## Table of band gaps: crystals of two elements

Here we compare 19 crystals of two elements by their band gaps. The values are not measured but calculated, with PBEsol0 in VASP 6.6.1. All structures had first been relaxed with PBEsol, and the calculations were then done on them. Note the difference in kind: the mean atomic mass comes from the formula, not from the calculations.

| crystal | structure | mean atomic mass (u) | band gap (eV) |
|---|---|---|---|
| KCl | CsCl type | 37 | 7.07 |
| RbCl | rock salt | 60 | 6.98 |
| CsCl | rock salt | 84 | 6.90 |
| ZrO2 | C2/m | 41 | 6.78 |
| HfO2 | Pca2_1 | 70 | 6.73 |
| HfO2 | Pbca | 70 | 6.66 |
| HfO2 | rutile | 70 | 6.28 |
| HfO2 | P4_2/mnm | 70 | 6.21 |
| La2O3 | P-3m1 | 65 | 6.03 |
| TiO2 | P3_221 | 27 | 5.78 |
| CsI | rock salt | 130 | 5.60 |
| RbI | rock salt | 106 | 5.52 |
| Ge3N4 | P31c | 39 | 4.49 |
| TiO2 | I4_1/amd | 27 | 4.32 |
| Ta2O5 | Pmmn | 63 | 4.25 |
| TiO2 | rutile | 27 | 4.04 |
| AgCl | rock salt | 72 | 2.98 |
| Na2O | Pn-3m | 21 | 2.51 |
| Au2O | Pn-3m | 137 | 1.95 |

The largest band gap in the table belongs to KCl, at 7.07 eV, and the smallest to Au2O, at 1.95 eV. Knowing the mean atomic mass of a crystal in this table tells us little about its band gap. Averaged over the 4 crystals that contain hafnium, the band gap is 6.47 eV. Over the remaining crystals it is 5.01 eV.